The table below contains 9 crystals that contain sulfur, together with their band gap, effective hole mass and effective electron mass as calculated in SIESTA with vdW-DF-C09. The geometries used here come from a relaxation carried out beforehand with PBEsol.

| crystal | band gap (eV) | hole mass (mₑ) | electron mass (mₑ) |
|---|---|---|---|
| Li2S (Pnma) | 3.849 | 0.723 | 0.803 |
| K2S (Pnma) | 2.394 | 1.823 | 0.314 |
| Na2S (Pnma) | 2.231 | 0.728 | 0.249 |
| Rb2S (Pnma) | 2.058 | 1.610 | 0.285 |
| MgZn4Se4S (R3m) | 1.627 | 0.316 | 0.127 |
| LaLuMgS4 (I4mm) | 1.566 | 0.738 | 0.680 |
| Cd6TeSe3S2 (Cm) | 0.704 | 0.200 | 0.073 |
| Zn5Te4S (R3m) | 0.682 | 0.212 | 0.125 |
| Cd6Te2Se3S (Cm) | 0.571 | 0.187 | 0.061 |

In most cases, the crystals with a larger effective hole mass are also those with a larger effective electron mass. The tendency does not hold for every pair. For Rb2S, the effective hole mass is larger than for Li2S (1.610 mₑ and 0.723 mₑ), but the effective electron mass is smaller (0.285 mₑ and 0.803 mₑ). The series Li2S 0.723 mₑ, Na2S 0.728 mₑ, K2S 1.823 mₑ, Rb2S 1.610 mₑ exchanges one element for the next member of its group, but the effective hole mass does not change monotonically along it. For Na2S and LaLuMgS4, the effective hole mass is nearly equal (0.728 mₑ and 0.738 mₑ), while the effective electron mass differs markedly (0.249 mₑ and 0.680 mₑ). Of all crystals listed, K2S has the largest effective hole mass (1.823 mₑ), while Cd6Te2Se3S has the smallest (0.187 mₑ).